## Exercise on crystals that contain zinc: longitudinal speed of sound, Debye temperature and volume per atom

For this exercise we calculated the longitudinal speed of sound, Debye temperature and volume per atom of 9 crystals that contain zinc with Stillinger-Weber, using LAMMPS, and collected the results in the table.

```
crystal           longitudinal speed of sound (km/s)  elastic Debye temperature (K)  volume per atom (Å³)
ZnHg3TeSe2S (Pm)                                 3.3                            182                 27.12
Zn2CdHgTe4 (Cm)                                  3.4                            182                 30.95
Zn3HgTe4 (Cm)                                    3.5                            191                 29.62
ZnHg2TeS2 (Imm2)                                 3.7                            209                 26.00
ZnCd7Se8 (P3m1)                                  4.1                            256                 26.99
ZnCd4HgS6 (Pm)                                   4.6                            296                 23.98
Zn2TeSe (Pmn2_1)                                 4.7                            274                 25.60
Zn4Te2SeS (C2)                                   4.9                            286                 24.92
Zn3SeS2 (Imm2)                                   5.3                            326                 21.02
```

Compare the Debye temperature with the volume per atom: where the first is higher, the second is usually smaller. A counterexample is found in Zn3HgTe4 and ZnHg3TeSe2S: 191 K against 182 K in Debye temperature, so Zn3HgTe4 has the higher Debye temperature, but 29.62 Å³ against 27.12 Å³ in volume per atom, so its volume per atom is larger.

These results do not establish that each crystal can be made. Some of the structures here exist only on paper.